**Crystals that contain tin: volume per atom and density**

The table lists the volume per atom and density of 16 crystals that contain tin. The values were calculated with PBE+D3(BJ) in the unnamed plane-wave code. The mean atomic mass was not computed in the calculations. It is derived from the formula.

\begin{tabular}{lrrrr}
\hline
crystal & structure & volume per atom (Å³) & density (g/cm³) & mean atomic mass (u) \\
\hline
Si2SnTe8C & P3m1 & 53.75 & 3.1 & 101 \\
SnTeICl & Cm & 34.98 & 4.9 & 102 \\
SnSbCl & P3m1 & 29.98 & 5.1 & 92 \\
PtSnTe4 & C2/m & 27.27 & 8.4 & 137 \\
Hf2Sn2Se7S & Cm & 24.97 & 6.5 & 98 \\
Sn2Se3S & P-3m1 & 23.58 & 5.9 & 84 \\
WSnTe2S2 & Cm & 23.49 & 7.3 & 104 \\
TiSnSe4 & P2/m & 23.39 & 5.7 & 80 \\
PtSn2Se2S4 & C2/m & 22.09 & 6.0 & 80 \\
WSnSe2S2 & P3m1 & 20.91 & 6.9 & 87 \\
V2Sn2SeS7 & P3m1 & 19.95 & 4.5 & 54 \\
TaMo2SnSe3S5 & P3m1 & 19.72 & 6.2 & 74 \\
SnPbO2 & Pmma & 19.07 & 7.8 & 89 \\
TaMo2SnS8 & P-6m2 & 18.76 & 5.5 & 62 \\
MgSnO2 & Pm & 16.96 & 4.3 & 44 \\
MgSnO2 & P4/nmm & 14.51 & 5.0 & 44 \\
\hline
\end{tabular}

The mean atomic mass and the volume per atom tend to rise together. A higher mean atomic mass usually goes with a larger volume per atom. The tendency does not hold for WSnTe2S2 and SnSbCl. The mean atomic mass of WSnTe2S2 is higher: 104 u against 92 u. But its volume per atom is smaller: 23.49 Å³ against 29.98 Å³.